# Computed values of electron–phonon coupling constant and shear modulus for crystals that contain niobium

For 16 crystals that contain niobium, the electron–phonon coupling constant and shear modulus were calculated with PBEsol using the unnamed code. The results are collected in the following table.

```
crystal      structure  electron–phonon coupling λ  shear modulus (GPa)
HfNbSi2         P4/mmm                        0.98                52.69
NbCu6Mo         P4/mmm                        0.37                58.44
NbCo2Mo           Cmmm                        0.64                82.44
Nb2P3            P-6m2                        0.40                83.51
NbZn2      cubic Laves                        0.24                97.13
NbAl6W            Cmmm                        0.78                97.16
NbVCS              R3m                        0.38               106.96
Nb2NiSi2          Immm                        0.18               134.08
TiNb2AlC2     P6_3/mmc                        0.25               134.35
TaNbN2             P-6                        0.13               187.74
Nb5C2N3          P-6m2                        0.27               189.38
ZrNb3N4           Pmm2                        0.38               192.46
ZrTaNb2N4        P-6m2                        0.20               199.84
Ti2NbC2N          I4mm                        0.63               208.64
Ta2Nb2CN3         P3m1                        0.94               210.45
NbB2            P6/mmm                        0.69               219.04
```

Within this set, the electron–phonon coupling constant shows no evident dependence on the shear modulus. NbZn2 and NbAl6W have nearly the same shear modulus (97.13 GPa and 97.16 GPa) but clearly different values of the electron–phonon coupling constant (0.24 and 0.78).